## Values of volumes per atom for crystals of space group I4/mmm

This table lists the volumes per atom of 10 crystals of space group I4/mmm, calculated with r2SCAN in the unnamed plane-wave code. The mean atomic mass is taken from the formula rather than from the calculations.

```
crystal,mean atomic mass (u),volume per atom (Å³)
ZrP3,46,16.29
Cu,64,11.48
Ti,48,17.19
Y,89,32.89
Zn,65,14.71
TaSi2,79,14.49
TiAl3,32,15.65
S,32,19.84
LaRu2P2,81,17.75
Zn2As,69,16.95
```

Among these, Y has the largest volume per atom (32.89 Å³) and Cu has the smallest volume per atom (11.48 Å³). Knowing the mean atomic mass of a crystal here doesn't tell you much about its volume per atom.